Calculations with r2SCAN in VASP gave the Fermi velocity and density of states near the Fermi level of 10 crystals that contain germanium. The table shows the results. The geometries come from an earlier relaxation with PBEsol.

```
crystal            mean Fermi velocity (×10⁵ m/s)  DOS within 0.2 eV of the Fermi level (states/eV per atom)
Mn2CoGe (F-43m)                              2.44                                                      1.178
Ti2SiGe (C2/m)                               3.69                                                      0.486
IrRuSiGe (P4mm)                              5.21                                                      0.442
Co2GeP (P-6m2)                               5.46                                                      0.542
ZrHfGeN (R3m)                                6.43                                                      0.382
Co2SiGe (P4/mmm)                             7.23                                                      0.208
TaGe2B (R3m)                                 8.03                                                      0.275
AgAu2Ge (P-6m2)                              8.71                                                      0.422
LiCu2Ge (Heusler)                           11.13                                                      0.222
SiGe (I-4m2)                                13.70                                                      0.339
```

Mn2CoGe has the highest density of states near the Fermi level in the table, 1.178 states/eV per atom. Co2SiGe has the lowest, 0.208 states/eV per atom. In most cases, a higher density of states near the Fermi level comes with a lower Fermi velocity. An exception is SiGe. Its density of states near the Fermi level of 0.339 states/eV per atom is higher than the 0.208 states/eV per atom of Co2SiGe. Its Fermi velocity of 13.70 ×10⁵ m/s is higher than the 7.23 ×10⁵ m/s of Co2SiGe. Among these crystals, 3 contain cobalt. Their mean density of states near the Fermi level is 0.643 states/eV per atom. For the rest it is 0.367 states/eV per atom.